This table records the calculated shear modulus, minimum direct gap and volume per atom for 11 crystals that contain caesium. All calculations were done with PBE in VASP.

| crystal | shear modulus (GPa) | minimum direct gap (eV) | volume per atom (Å³) |
|---|---|---|---|
| Cs2SnI6 (Fm-3m) | 3.4 | 0.26 | 48.57 |
| Cs4VInP4 (I222) | 5.4 | 0.27 | 36.01 |
| CsLaNF (R3m) | 21.2 | 1.52 | 23.07 |
| CsRbAu2 (P4/mmm) | 6.7 | 1.76 | 39.33 |
| CsRbAu2 (Heusler) | 6.1 | 1.82 | 39.57 |
| Cs2TaNbO6 (Pmm2) | 29.7 | 2.68 | 18.62 |
| CsCaH3 (cubic perovskite) | 19.3 | 3.15 | 19.76 |
| CsRbCd2F6 (Fm-3m) | 23.5 | 3.19 | 18.63 |
| CsBaI3 (cubic perovskite) | 4.4 | 3.68 | 62.53 |
| CsRbHfCl6 (F-43m) | 4.6 | 4.22 | 32.88 |
| CsRbGeF6 (F-43m) | 6.1 | 5.97 | 20.16 |

Cs2TaNbO6 gave the highest shear modulus of all the crystals listed (29.7 GPa), and Cs2SnI6 gave the lowest shear modulus (3.4 GPa). Across the table, the volume per atom was generally smaller for crystals whose shear modulus was higher. Comparing CsRbAu2 (Heusler) with CsRbHfCl6 went against the tendency: the shear modulus of CsRbAu2 (Heusler) was higher (6.1 GPa against 4.6 GPa), yet its volume per atom was larger (39.57 Å³ against 32.88 Å³).